## Crystals that contain gold, minimum direct gap and formation energy

For 10 crystals that contain gold I calculated the minimum direct gap and formation energy with r2SCAN+D3(BJ), running the calculations in VASP. The table lists the results. The mean atomic mass is not a result of the calculations. It follows directly from each formula.

```
crystal    structure  mean atomic mass (u)  minimum direct gap (eV)  formation energy (eV/atom)
Ba2AuP       Heusler                   126                    1.142                     -1.0677
Au2C2SN2O         Pm                    62                    2.183                      0.0870
MgAu2F12       P-4m2                    43                    1.745                     -1.4295
ScAuIN           R3m                    96                    0.534                     -0.6577
AuAsF4          Cmmm                    58                    1.419                     -1.3390
AlAuTe2        I-42d                   120                    0.811                     -0.3125
AuC2N3          Cmcm                    44                    2.468                      0.3594
Au2SO4          Fddd                    70                    1.542                     -0.7107
Sr2AuP       Heusler                   101                    1.251                     -1.0546
LiAuCl2         R-3m                    69                    1.995                     -0.9713
```

The minimum direct gap is largest for AuC2N3, at 2.468 eV, and smallest for ScAuIN, at 0.534 eV. The mean atomic mass and the minimum direct gap tend to run against each other: where the mean atomic mass is higher, the minimum direct gap is mostly smaller. This does not hold for Ba2AuP and ScAuIN: Ba2AuP has the higher mean atomic mass of the two, 126 u against 96 u, and still the larger minimum direct gap, 1.142 eV against 0.534 eV.